For 7 crystals of space group C2/m, the band gaps were calculated with MS2, using VASP, and are collected in the following table. The calculations were done on structures that had previously been relaxed with PBEsol. No calculation was needed for the mean atomic mass, since it follows from the formula.

| crystal | band gap (eV) | mean atomic mass (u) |
|---|---|---|
| Sc2Si2O7 | 5.00 | 23.46 |
| AlInO3 | 2.42 | 37.96 |
| TaNO | 2.39 | 70.32 |
| ScInCu2O4 | 1.20 | 43.86 |
| Sn2Sb2Te5 | 0.00 | 124.33 |
| MoP2 | 0.00 | 52.63 |
| CoNi5 | 0.00 | 58.73 |

Averaged over the 4 crystals that contain oxygen, the band gap comes to 2.75 eV. The other crystals give a mean of 0.00 eV. Where the band gap is larger, the mean atomic mass is mostly lower. An exception is seen with TaNO and MoP2: TaNO has the larger band gap (2.39 eV against 0.00 eV), yet its mean atomic mass (70.32 u) is higher than that of MoP2 (52.63 u).